Table of computed density and mean nearest-neighbour distance for crystals that contain antimony

This table gives calculated values of the density and mean nearest-neighbour distance for 11 crystals that contain antimony. The calculations used LDA and were carried out in CP2K. The mean atomic mass follows from the formula of each compound and is included for reference, not as a calculated result.

```
crystal             density (g/cm³)  mean atomic mass (u)  mean nearest-neighbour distance (Å)
In3TlBi2Sb2 (Cm)              7.042                   151                                 2.83
GeSb4Te4 (P-3m1)              6.650                   119                                 2.96
MnSbSe2I (C2/m)               6.051                    92                                 2.65
Sc2SbAsTe2Se4 (Pm)            5.777                    86                                 2.70
GaSb (wurtzite)               5.728                    96                                 2.62
AlGa2In2Sb5 (R3m)             5.510                   100                                 2.66
Ga2InSb2P (Imm2)              5.497                    88                                 2.47
AlGa3Sb4 (Amm2)               5.375                    90                                 2.63
AlGa3Sb4 (R3m)                5.372                    90                                 2.63
GaAlSb2 (Cm)                  5.031                    85                                 2.63
CaMg2SbAs (P3m1)              3.828                    57                                 2.78
```

- As a rule, though with some deviations, the crystals whose density is higher are also those whose mean atomic mass is higher.
- One deviation concerns Sc2SbAsTe2Se4 and AlGa3Sb4 (Amm2). The density is higher for Sc2SbAsTe2Se4, at 5.777 g/cm³ against 5.375 g/cm³, but the mean atomic mass of Sc2SbAsTe2Se4, 86 u, is lower than that of AlGa3Sb4 (Amm2), 90 u.
- The volume per atom of AlGa3Sb4 (Amm2) is 27.93 Å³, whereas that of Sc2SbAsTe2Se4 is 24.65 Å³. Because density is the mean atomic mass divided by this volume, the more spacious arrangement of AlGa3Sb4 (Amm2) makes it the less dense crystal even though its atoms are heavier.
- A further exception is found for MnSbSe2I and AlGa2In2Sb5: MnSbSe2I has the higher density of the two (6.051 g/cm³ against 5.510 g/cm³), yet its mean atomic mass of 92 u is lower than that of AlGa2In2Sb5 (100 u).
- Although the atoms of AlGa2In2Sb5 are heavier, it is the less dense of the two, because they occupy more space: a volume per atom of 30.28 Å³ against 25.33 Å³ for MnSbSe2I. Since density equals the mean atomic mass divided by the volume per atom, this larger volume accounts for the result.
- Of all the entries, In3TlBi2Sb2 shows the highest density (7.042 g/cm³), while CaMg2SbAs shows the lowest density (3.828 g/cm³).

LDA usually gives volumes slightly smaller than measured, and hence densities slightly too high.